### Computed values for crystals of space group P3m1: volume per atom and density

Below are the volume per atom and density of 11 crystals of space group P3m1. None of these numbers comes from experiment. They were all calculated in CP2K 2026.2 at the PBE level.

| crystal | volume per atom (Å³) | density (g/cm³) |
|---|---|---|
| NbGaC2 | 13.9 | 5.6 |
| Si3Ge2PbC2 | 16.6 | 5.7 |
| TaWMo | 17.2 | 14.9 |
| Ta2GeSnC2 | 17.4 | 9.2 |
| CdGePN | 18.9 | 5.1 |
| Ga2BAs3 | 20.5 | 5.1 |
| Ga4SbAs3 | 25.6 | 5.1 |
| Ga2In2As3P | 26.1 | 5.0 |
| In6Sb2P3N | 28.0 | 5.1 |
| In3Sb2As | 34.5 | 5.3 |
| Ba2SO | 35.7 | 3.8 |

- In this set, Ba2SO has the largest volume per atom: 35.7 Å³. NbGaC2 lies at the other end, with 13.9 Å³.
- Now compare density and volume per atom. Crystals with a higher density mostly have a smaller volume per atom. This is a tendency, not a strict rule.
- The trend does not hold for every pair. Compare In3Sb2As with CdGePN. The density of In3Sb2As is 5.3 g/cm³, that of CdGePN is 5.1 g/cm³. But the volume per atom of In3Sb2As is larger, at 34.5 Å³ against 18.9 Å³.
- In3Sb2As is denser than CdGePN, even though its volume per atom is larger. The reason is that its atoms are heavier on average: 110.5 u against 57.5 u. Density is mean atomic mass over volume per atom, so the heavier atoms win.
- Look also at TaWMo and NbGaC2. Here TaWMo has the higher density of the two, with 14.9 g/cm³ against 5.6 g/cm³. Still, its volume per atom of 17.2 Å³ is larger than the 13.9 Å³ found for NbGaC2.
- Compare TaWMo and NbGaC2. The atoms of TaWMo take up more room, yet TaWMo has the higher density. The mean atomic mass settles it: 153.6 u for TaWMo, 46.7 u for NbGaC2.
- In this table, 3 crystals contain carbon. Their mean volume per atom is 16.0 Å³. The remaining crystals average 25.8 Å³.

Keep in mind that PBE tends to overestimate volumes a little. So its densities are slightly too low.